### Computed volume per atom, formation energy and minimum direct gap of crystals of two elements

Here you will find calculated values of the volume per atom, formation energy and minimum direct gap for 9 crystals of two elements. The calculations were done with PBE+D2 in Quantum ESPRESSO 7.5. Please keep in mind that the mean atomic mass follows from the formula alone and did not come out of the calculations.

```
crystal            volume per atom (Å³)  formation energy (eV/atom)  mean atomic mass (u)  minimum direct gap (eV)
SrF2 (fluorite)                  16.180                      -4.070                 41.87                      7.1
SrCl2 (fluorite)                 29.167                      -2.634                 52.84                      5.5
Si3N4 (P6_3/m)                   10.514                      -1.197                 20.04                      4.5
As2O3 (Fdd2)                     17.100                      -1.127                 39.57                      3.3
NiO2 (P-3m1)                      9.776                      -0.640                 30.23                      0.9
SrH2 (fluorite)                  16.337                      -0.595                 29.88                      2.9
CuI (P-3m1)                      25.590                      -0.315                 95.22                      1.6
CuI (zinc blende)                26.295                      -0.307                 95.22                      1.3
CuI (wurtzite)                   26.263                      -0.306                 95.22                      1.3
```

The formation energy ranges from -4.070 eV/atom for SrF2 to -0.306 eV/atom for CuI (wurtzite). Looking at the minimum direct gap and the formation energy side by side, one tends to fall as the other rises. Not every pair follows the trend. CuI (P-3m1), whose minimum direct gap is larger than that of NiO2 (1.6 eV versus 0.9 eV), has a formation energy of -0.315 eV/atom, which is higher than the -0.640 eV/atom found for NiO2. If the table is split into the 3 crystals that contain strontium and the rest, the mean formation energy is -2.433 eV/atom for the first group and -0.649 eV/atom for the second.